## Exercise: comparing maximum atomic spin moment and mean nearest-neighbour distance across films with (001) faces that contain oxygen

The following table collects the maximum atomic spin moment and mean nearest-neighbour distance for 15 films with (001) faces that contain oxygen. Every entry comes from a calculation with PBEsol in VASP.

| crystal | crystal structure | film | max. spin moment of an atom (μB) | mean nearest-neighbour distance (Å) |
|---|---|---|---|---|
| Mn2CdO3(001) | – | 7 Å, Mn at the surface | 4.48 | 2.1989 |
| MnO(001) | rock salt | 6.5 Å | 4.26 | 2.1699 |
| Mn3Co2O5(001) | – | 11 Å, Co at the surface | 3.96 | 2.0161 |
| TaFeO4(001) | P2_1/c | 5.1 Å | 3.90 | 1.8746 |
| FeCoSnO3(001) | – | 13 Å, Sn at the surface | 3.64 | 2.0707 |
| Fe2CoO3(001) | I4/mmm | 12.6 Å | 3.64 | 2.0714 |
| MgFeNiO3(001) | – | 13 Å, Ni at the surface | 3.62 | 2.0840 |
| MgFe2O3(001) | – | 13 Å, Fe at the surface | 3.55 | 2.0835 |
| LiFeO2(001) | I4_1/amd | 6.1 Å | 3.48 | 1.9935 |
| Li2TiFeO4(001) | – | 8 Å, Fe at the surface | 3.34 | 1.9935 |
| Sr3Co2O5(001) | – | 13 Å, Co at the surface | 2.47 | 2.2078 |
| VO2(001) | Pnma | 16.8 Å | 1.12 | 1.7990 |
| SrVPbO4(001) | – | 13 Å, Pb at the surface | 0.70 | 2.1051 |
| SrCaVO4(001) | – | 13 Å, Ca at the surface | 0.68 | 2.0758 |
| Mg2ZnCuO4(001) | – | 12 Å, Cu at the surface | 0.32 | 2.0541 |

Plotting mean nearest-neighbour distance against maximum atomic spin moment for this table would show a scatter without a clear trend. If we pick out the 3 crystals that contain vanadium, their mean maximum atomic spin moment is 0.83 μB, compared with 3.39 μB for the remaining ones. Reading down the maximum atomic spin moment column, Mn2CdO3(001) has the largest value at 4.48 μB, and Mg2ZnCuO4(001) has the smallest at 0.32 μB.